Here are 6 point defects in crystals that contain iron, each with its maximum shift of a host atom and maximum atomic spin moment. The numbers come from calculations with PBEsol, run in the unnamed code.

```
crystal     crystal structure                                             defect  max. shift of a host atom (Å)  max. spin moment of an atom (μB)
Fe2MoB4                  Immm          B vacancy (5-fold site), cell of 34 atoms                           0.08                               1.2
Fe7Ni                    Cmmm         Fe vacancy (site 4 of 4), cell of 31 atoms                           0.06                               2.5
Ga5Fe3Co8                R-3m  Ga-on-Fe antisite (site 1 of 2), cell of 48 atoms                           0.02                               2.8
FeCu2SnSe4              I-42m                   C interstitial, cell of 33 atoms                           0.98                               2.9
MnAl2FeRh4             P4/mmm         Al vacancy (site 1 of 2), cell of 31 atoms                           0.03                               3.4
InFe3O6                    R3         Fe vacancy (site 1 of 3), cell of 39 atoms                           0.30                               3.4
```

There is no clear link between the maximum atomic spin moment and the maximum shift of a host atom in these crystals.